### Formation energy, density of states near the Fermi level and lattice parameter a for crystals of space group R3m that contain sulfur

The table lists formation energy, density of states near the Fermi level and lattice parameter a for 12 crystals of space group R3m that contain sulfur, calculated with rev-vdW-DF2 in VASP. Mean atomic masses are taken from the formulas, not from the calculations.

```
crystal    formation energy (eV/atom)  mean atomic mass (u)  DOS within 0.2 eV of the Fermi level (states/eV per atom)   a (Å)
PdPtS2                         -0.283                 91.41                                                       0.55  3.6022
PbSnS3                         -0.473                 84.42                                                       0.15  3.8278
ReTeS                          -0.079                115.29                                                       0.79  3.2705
VS2                            -1.043                 38.35                                                       0.83  3.1588
FeSnS3                         -0.415                 54.15                                                       0.84  3.5281
GaAgSeS                        -0.134                 72.16                                                       0.39  3.5781
MnPtTeS                        -0.172                102.42                                                       0.44  3.9748
NiSnS3                         -0.394                 54.72                                                       0.50  3.5732
GeSnBi2S5                      -0.422                 85.51                                                       0.14  3.9652
ReSeS                          -0.246                 99.08                                                       0.76  3.1560
GeSnSb2S5                      -0.365                 66.13                                                       0.12  3.8919
GePbCS                          0.402                 80.98                                                       0.50  3.2434
```

Crystals with a higher density of states near the Fermi level mostly have a smaller lattice parameter a. The tendency does not hold for FeSnS3 and ReSeS. Although the density of states near the Fermi level of FeSnS3 (0.84 states/eV per atom) is higher than that of ReSeS (0.76 states/eV per atom), its lattice parameter a (3.5281 Å) is larger than that of ReSeS (3.1560 Å). Of the crystals listed, FeSnS3 has the highest density of states near the Fermi level and GeSnSb2S5 the lowest.